### Minimum direct gaps of crystals that contain gallium

For 9 crystals that contain gallium we calculated the minimum direct gaps with evGW@r2SCAN in VASP 6.6.1, and the table collects those values. Before these calculations, the crystal structures had already been relaxed with r2SCAN. Keep in mind that the mean atomic mass comes from the formula, not from the calculations.

```
crystal	mean atomic mass (u)	minimum direct gap (eV)
GaIn4Sb2P3 (Imm2)	86.54	0.60
Ga3InSb4 (P-43m)	101.38	0.58
GaIn4As2P3 (Imm2)	77.18	1.05
Ga3InAs4 (P-43m)	77.96	1.06
Ga6SbAsP4 (C222)	61.58	1.70
Ba2TaGaO6 (Fm-3m)	62.13	6.40
Ga3InP4 (P-43m)	55.99	2.24
AlGa2N3 (Imm2)	34.74	4.40
GaSbO4 (C2/m)	42.58	4.58
```

Among these crystals, Ba2TaGaO6 has the largest minimum direct gap, 6.40 eV, while Ga3InSb4 has the smallest, 0.58 eV. Now compare mean atomic mass with minimum direct gap: crystals with a higher mean atomic mass mostly have a smaller minimum direct gap. Not every crystal fits, though. Ba2TaGaO6 has a mean atomic mass of 62.13 u against 55.99 u for Ga3InP4, but its minimum direct gap, at 6.40 eV, is larger than the 2.24 eV of Ga3InP4.